### Properties of crystals of space group P-6m2: net spin moments per atom

For 18 crystals of space group P-6m2, the net spin moments per atom were calculated with PBEsol, using GPAW, and are collected in the table. The geometries used here were obtained from an earlier relaxation with PBE. The mean atomic mass was obtained from the formula, not from the calculations. Whether all of these crystals can be made is not shown by calculations of this kind, and some exist only on paper.

```
crystal       mean atomic mass (u)  net moment per atom (μB)
TiCo4Ge                      59.37                     0.001
Mn2TeO                       63.37                     0.000
NiCu2Se3                     70.45                     0.018
Ru4SiPb                     106.59                     0.188
Mn2CoCuGe2                   62.94                     0.966
Mn2TeS                       67.38                     0.000
Mn2CoCuSn2                   78.30                     1.167
Mn2TeSe                      79.11                     0.000
YMn6Si3Ge2Sn                 58.98                     0.856
PdRu4Si                      89.80                     0.144
NbCrN2                       43.23                     0.140
Mn3Al3Ir2                    78.78                     1.225
FeCo9                        58.62                     1.668
YMn6SiGe2Sn3                 72.92                     0.917
Co6WMo                       79.17                     0.062
CoRhRu2                      91.00                     0.255
YMn6GeSn5                    83.44                     0.965
In2Co2AgAu                  108.72                     0.469
```

In these data, the net spin moment per atom gives no clear indication of the mean atomic mass. Among the listed crystals, 4 contain tin. Their mean net spin moment per atom is 0.976 μB, compared with 0.367 μB for the rest.